Formation energy and minimum direct gap in crystals of four elements

For 9 crystals of four elements I computed the formation energy and minimum direct gap using PBE as implemented in SIESTA. The values are collected below. Unlike the other columns, the mean atomic mass needs no calculation, since the formula fixes it.

| crystal | structure | formation energy (eV/atom) | minimum direct gap (eV) | mean atomic mass (u) |
|---|---|---|---|---|
| Ag6TeSI2 | C2 | −0.1334 | 0.659 | 106 |
| KLaPdO3 | C2/m | −2.0551 | 0.751 | 55 |
| Zn3CdTe3S | Pm | −0.4506 | 0.891 | 90 |
| K2La2Sn3O10 | I4/mmm | −2.1242 | 1.337 | 51 |
| Al2Ga3InN6 | Cm | −0.7691 | 1.718 | 38 |
| Sc4AlIn2N7 | R3m | −1.3185 | 1.738 | 38 |
| Hf2SnPbO6 | P4/mmm | −2.5290 | 2.064 | 78 |
| ZrTi2Pb3O9 | Cmm2 | −2.4439 | 2.872 | 64 |
| CsScMo2O8 | P-3m1 | −2.5804 | 3.538 | 41 |

The formation energy ranges from −2.5804 eV/atom for CsScMo2O8 to −0.1334 eV/atom for Ag6TeSI2. As a rule, a higher formation energy goes with a smaller minimum direct gap in this table.

Al2Ga3InN6 does not fit this: its formation energy is higher than that of KLaPdO3 (−0.7691 eV/atom against −2.0551 eV/atom), yet its minimum direct gap is larger (1.718 eV against 0.751 eV). I get a mean formation energy of −2.3465 eV/atom for the 5 crystals that contain oxygen and −0.6679 eV/atom for the remaining ones.